Here we look at 12 films with (010) faces. For each of them the table gives the surface energy and mean nearest-neighbour distance, calculated with MACE-MPA-0 in MACE.

| crystal | crystal structure | film | surface energy (J/m²) | mean nearest-neighbour distance (Å) |
|---|---|---|---|---|
| FeTeS(010) | P2_1/c | 8.9 Å | 0.3 | 2.322 |
| BiSI(010) | Pnma | 6.3 Å | 0.3 | 2.733 |
| TiNbO4(010) | Cmmm | 6.8 Å | 0.4 | 1.928 |
| LaTaO4(010) | P2/c | 17.0 Å | 0.6 | 2.002 |
| Ta2O5(010) | Cmmm | 6.5 Å | 0.7 | 1.937 |
| FeSb2(010) | Pnnm | 12.9 Å | 0.9 | 2.538 |
| TiSi(010) | Cmmm | 18.8 Å | 1.2 | 2.609 |
| TiGe2(010) | Fddd | 6.4 Å | 1.3 | 2.634 |
| Ni3Pd2PtSi3(010) | Amm2 | 10.5 Å | 1.7 | 2.351 |
| HfPtSi2(010) | Pmn2_1 | 17.1 Å | 1.7 | 2.558 |
| CoB(010) | Pnma | 6.1 Å | 2.5 | 1.946 |
| NbWB2(010) | Amm2 | 8.0 Å | 3.3 | 2.076 |

No clear connection between the surface energy and the mean nearest-neighbour distance can be seen among the crystals listed. The mean nearest-neighbour distance of BiSI(010), 2.733 Å, is the largest in the table, while that of TiNbO4(010), 1.928 Å, is the smallest.